We calculate the degree of spin polarisation near the Fermi level and density of states near the Fermi level of 6 crystals that contain rhenium with r2SCAN in VASP and collect the values in the table below. The formula alone fixes the mean atomic mass, so it is not a calculated result.

```
crystal     structure  degree of spin polarisation (%)  DOS within 0.2 eV of the Fermi level (states/eV per atom)  mean atomic mass (u)
Sr2MgReO6        I4/m                             99.4                                                       0.34                  48.2
Co2ReGe       Heusler                             73.7                                                       0.35                  94.2
Sr2NiReO6        I4/m                             97.9                                                       0.38                  51.6
MnGa2Pt4Re       R-3m                              0.7                                                       0.45                 145.1
Ga2CuPt4Re       R-3m                              1.8                                                       0.47                 146.2
AlFeRe2          Pmmm                              1.0                                                       0.76                 113.8
```

Crystals with a higher mean atomic mass mostly have a lower degree of spin polarisation near the Fermi level. Ga2CuPt4Re and MnGa2Pt4Re go against this tendency: Ga2CuPt4Re has the higher mean atomic mass (146.2 u against 145.1 u), yet its degree of spin polarisation near the Fermi level is higher (1.8 % against 0.7 %). The degree of spin polarisation near the Fermi level peaks at 99.4 % for Sr2MgReO6 and bottoms out at 0.7 % for MnGa2Pt4Re.